Listed below are 11 bismuth-doped crystals together with their change in volume per atom, substitution energy and distance to the site's neighbours. These values were obtained from PBE calculations in VASP.

| crystal | crystal structure | defect | change in volume (%) | substitution energy (eV) | mean distance to neighbours (Å) |
|---|---|---|---|---|---|
| Mg4SiGe | P4/mmm | Bi-doped, cell of 24 atoms | 3.052 | 1.606 | 2.90 |
| CaMg7Si4 | P-43m | Bi-doped, cell of 24 atoms | 2.514 | 1.346 | 2.88 |
| In3SbP2 | P3m1 | Bi-doped, cell of 24 atoms | 0.846 | 0.447 | 2.87 |
| PtTeSe | P3m1 | Bi-doped, cell of 27 atoms | 4.022 | 0.195 | 2.79 |
| Si4GeSn3 | P-43m | Bi-doped, cell of 32 atoms | 2.743 | 1.086 | 2.77 |
| Si2GeSn | P3m1 | Bi-doped, cell of 36 atoms | 0.917 | 0.877 | 2.72 |
| CoNi3Si8 | Pm-3m | Bi-doped, cell of 24 atoms | 6.232 | 3.097 | 2.53 |
| HfNbCN | R3m | Bi-doped, cell of 28 atoms | 3.655 | 6.197 | 2.41 |
| ZrSi5N8 | I-4 | Bi-doped, cell of 28 atoms | 4.440 | 5.303 | 2.23 |
| Si5SnC6 | Cm | Bi-doped, cell of 48 atoms | 0.537 | 2.861 | 2.20 |
| Si3GeSn2N8 | Pm | Bi-doped, cell of 28 atoms | 7.382 | 5.880 | 2.16 |

The substitution energy tends to decrease as the distance to the site's neighbours increases. Crystals whose distance to the site's neighbours is larger mostly show a lower substitution energy. This does not hold for Bi-doped Mg4SiGe and Bi-doped PtTeSe. The distance to the site's neighbours is 2.90 Å for Bi-doped Mg4SiGe and 2.79 Å for Bi-doped PtTeSe, whereas the substitution energy is 1.606 eV for Bi-doped Mg4SiGe and 0.195 eV for Bi-doped PtTeSe, so that the substitution energy of Bi-doped Mg4SiGe is higher. At 6.197 eV, the substitution energy of Bi-doped HfNbCN is the highest in this set. That of Bi-doped PtTeSe, at 0.195 eV, is the lowest.

All defects considered are neutral. Their energies are given for atoms exchanged with the pure elements.